# Mean nearest-neighbour distance and density of states near the Fermi level of crystals that contain tantalum

Below are mean nearest-neighbour distance and density of states near the Fermi level of 9 crystals that contain tantalum. They come from PBEsol+SOC calculations run in VASP 6.6.1.

| crystal | mean nearest-neighbour distance (Å) | DOS within 0.2 eV of the Fermi level (states/eV per atom) |
|---|---|---|
| TaRh (P4/mmm) | 2.770 | 0.7 |
| TaPt (P4/mmm) | 2.790 | 0.6 |
| TaMo3 (Fm-3m) | 2.738 | 0.5 |
| TaGe (zinc blende) | 2.510 | 0.9 |
| TaNbC2 (P-6m2) | 2.259 | 0.8 |
| TaAl3 (I4/mmm) | 2.709 | 0.2 |
| TaIr (P4/mmm) | 2.786 | 0.8 |
| TaAu (P4/mmm) | 2.862 | 0.7 |
| TaN (WC type) | 2.218 | 0.0 |

Between the density of states near the Fermi level and the mean nearest-neighbour distance, this table shows no clear connection. The highest density of states near the Fermi level belongs to TaGe. The lowest belongs to TaN.